Listed below are the surface energy, density of states near the Fermi level and work function of 9 films that contain germanium. All values were obtained from calculations with PBE in VASP.

| crystal | crystal structure | film | surface energy (J/m²) | DOS within 0.2 eV of the Fermi level (states/eV per atom) | work function (eV) |
|---|---|---|---|---|---|
| Li2CuGe(110) | F-43m | 4.2 Å | 0.709 | 0.30 | 3.20 |
| Si3Ge5C2(010) | Cm | 5.5 Å | 0.794 | 0.35 | 4.58 |
| NiPdGe(001) | P4/nmm | 12.6 Å | 1.014 | 0.19 | 4.36 |
| NiPd2IrGe2(001) | P-4m2 | 12.9 Å | 1.151 | 0.48 | 4.61 |
| NiPdGe2(100) | Pmn2_1 | 14.3 Å | 1.190 | 0.42 | 4.53 |
| Si2GeC(100) | Pmn2_1 | 5.2 Å | 1.202 | 0.45 | 4.78 |
| Pd6SiGe2(10-10) | P-62m | 11.6 Å | 1.209 | 0.31 | 4.63 |
| W2MoSi3Ge3(010) | Cm | 4.6 Å | 1.736 | 0.61 | 4.51 |
| TiVSi3Ge(100) | C2 | 6.2 Å | 1.755 | 0.71 | 4.28 |

TiVSi3Ge(100) is found to have the highest surface energy in the table (1.755 J/m²), while Li2CuGe(110) has the lowest (0.709 J/m²). A higher density of states near the Fermi level tends to go with a higher surface energy in this table. This does not hold for NiPd2IrGe2(001) and Pd6SiGe2(10-10). The density of states near the Fermi level of NiPd2IrGe2(001) is higher (0.48 states/eV per atom against 0.31 states/eV per atom), but its surface energy is lower (1.151 J/m² against 1.209 J/m²). Taken together, the 5 crystals that contain silicon give a mean surface energy of 1.339 J/m², the remaining ones a mean of 1.016 J/m².